What the table holds is the distance to the site's neighbours, change in volume per atom and density of states near the Fermi level of 19 point defects in crystals that contain nitrogen, and every value comes from an r2SCAN+D3(BJ)-ATM calculation run in the unnamed plane-wave code.

```
crystal     crystal structure                      defect  mean distance to neighbours (Å)  change in volume (%)  DOS within 0.4 eV of the Fermi level (states/eV per atom)
In3AsPN                  P3m1  Te-doped, cell of 54 atoms                             2.79                 1.131                                                        0.1
W6MoN7                  P-6m2                    14.3% Cl                             2.69                 9.230                                                        0.5
Hf4CN2                  I-4m2  Sn-doped, cell of 35 atoms                             2.45                 0.968                                                        0.4
Sc5PN4                   R-3m   S-doped, cell of 40 atoms                             2.43                 2.462                                                        0.2
Zr3HfNb2N6              P-6m2                    8.33% Sn                             2.39                 0.791                                                        0.3
Hf3TaNb2N6               P3m1                     5.56% S                             2.39                 2.506                                                        0.3
HfTi4N5                  R-3m                        5% S                             2.38                 2.619                                                        0.4
ZrN                 rock salt   O-doped, cell of 54 atoms                             2.37                 0.068                                                        0.3
HfNbCN                    R3m                      25% Zr                             2.28                 0.444                                                        0.3
Nb2CN                   P-6m2   B-doped, cell of 48 atoms                             2.26                 0.475                                                        0.5
ZrHfTiN3                 P3m1                    11.1% Sc                             2.25                -0.294                                                        0.3
Hf4InN3              P6_3/mmc   C-doped, cell of 48 atoms                             2.23                 0.307                                                        0.2
Hf3MoN4                Pmn2_1                    16.7% Nb                             2.23                -1.396                                                        0.3
Ta3Mo3N4                 P4mm                       25% O                             2.22                 0.343                                                        0.3
TiTaCN                    R3m  Nb-doped, cell of 28 atoms                             2.22                 0.051                                                        0.3
Ti2CN                    C2/m                     12.5% O                             2.20                 0.233                                                        0.3
ScTi3N4                  R-3m                    8.33% Nb                             2.17                 0.889                                                        0.4
Ti2N                 I4_1/amd                       25% V                             1.99                -3.745                                                        0.5
TiN                 rock salt  Si-doped, cell of 54 atoms                             1.94                -0.637                                                        0.4
```

- Of all the crystals here, Te-doped In3AsPN gives the largest distance to the site's neighbours, 2.79 Å, and Si-doped TiN the smallest distance to the site's neighbours, 1.94 Å.
- Most of the time, the crystal with the larger distance to the site's neighbours is also the one with the larger change in volume per atom.
- Take O-doped ZrN and ScTi3N4 with 8.33% Nb, though. The distance to the site's neighbours of O-doped ZrN is larger, 2.37 Å to 2.17 Å, but its change in volume per atom, at 0.068 %, is smaller than the 0.889 % of ScTi3N4 with 8.33% Nb.
- Here's one grouping: 7 crystals that contain titanium, with a mean distance to the site's neighbours of 2.16 Å, and the others, with a mean of 2.39 Å.